### Calculated density, maximum zone-centre phonon frequency without LO shift, effective electron mass and elastic constant C11 of crystals of four elements

For 13 crystals of four elements, the density, maximum zone-centre phonon frequency without LO shift, effective electron mass and elastic constant C11 were calculated with PBEsol, using VASP 6.6.1, and are collected in the table.

| crystal | structure | density (g/cm³) | max. phonon at Γ, no LO shift (cm⁻¹) | electron mass (mₑ) | C11 (GPa) |
|---|---|---|---|---|---|
| Ti4PdPt3Sn4 | P-43m | 9.70 | 261.19 | 1.31 | 209.52 |
| TiPbTeO2 | P4mm | 7.20 | 418.56 | 0.57 | 188.84 |
| La2MnCdO6 | R-3 | 7.06 | 660.83 | 1.81 | 237.67 |
| BaLaAlO4 | I4mm | 6.54 | 597.33 | 0.60 | 235.90 |
| Ba2ZrTiO6 | Fm-3m | 6.26 | 771.23 | 0.59 | 316.73 |
| YScIn2N4 | P3m1 | 5.61 | 625.30 | 0.15 | 206.19 |
| KLaZr2O6 | P4/mmm | 5.45 | 756.64 | 0.56 | 311.20 |
| In4CdP4Se | R3m | 4.96 | 322.74 | 0.04 | 107.60 |
| YAl2InN4 | I-4 | 4.94 | 672.79 | 0.25 | 224.01 |
| Ga2InAsP2 | I-4m2 | 4.78 | 346.81 | 0.06 | 135.28 |
| Ba3ZnP2O | P4/mmm | 4.37 | 429.92 | 0.43 | 59.05 |
| Li2CdSnS4 | I-42m | 3.49 | 386.73 | 0.24 | 58.33 |
| Na2Mg2CS | P4mm | 2.14 | 498.18 | 0.17 | 103.72 |

The elastic constant C11 is highest for Ba2ZrTiO6 and lowest for Li2CdSnS4, with values of 316.73 GPa and 58.33 GPa respectively. Crystals with a higher elastic constant C11 mostly have a higher maximum zone-centre phonon frequency without LO shift as well. One exception is given by Ti4PdPt3Sn4 and Ba3ZnP2O, with values of elastic constant C11 of 209.52 GPa and 59.05 GPa and values of maximum zone-centre phonon frequency without LO shift of 261.19 cm⁻¹ and 429.92 cm⁻¹. Here the crystal with the higher elastic constant C11, Ti4PdPt3Sn4, has the lower maximum zone-centre phonon frequency without LO shift. Among the listed crystals, 3 contain phosphorus. Their mean elastic constant C11 is 100.64 GPa, compared with 209.21 GPa for the rest.